### A table of mean nearest-neighbour distance and transverse speed of sound for crystals of three elements

Here we look at 7 crystals of three elements. Their mean nearest-neighbour distance and transverse speed of sound, as listed below, are results of calculations with PBE, performed in CP2K 2026.2.

| crystal | structure | mean nearest-neighbour distance (Å) | transverse speed of sound (km/s) |
|---|---|---|---|
| LuScF6 | P2/m | 2.1621 | 2.564 |
| Li2AlPb | P4/mmm | 2.9461 | 1.794 |
| AlTlSb2 | P-4m2 | 2.7784 | 1.846 |
| ScInN2 | P3m1 | 2.1303 | 3.080 |
| Cd2SeS | P3m1 | 2.6070 | 1.770 |
| ScInN2 | R-3m | 2.2895 | 3.980 |
| TaNbTe8 | P422 | 2.9129 | 1.661 |

Among these crystals, the transverse speed of sound is highest for ScInN2 (R-3m) and lowest for TaNbTe8, with values of 3.980 km/s and 1.661 km/s respectively. When we compare transverse speed of sound and mean nearest-neighbour distance, we find that they tend to move in opposite directions: a higher transverse speed of sound mostly goes with a smaller mean nearest-neighbour distance. The tendency does not hold for every pair. Compare Li2AlPb and Cd2SeS: Li2AlPb has the higher transverse speed of sound (1.794 km/s against 1.770 km/s), while its mean nearest-neighbour distance is larger (2.9461 Å against 2.6070 Å). The 3 crystals that contain scandium have a mean transverse speed of sound of 3.208 km/s, while the others have a mean of 1.768 km/s.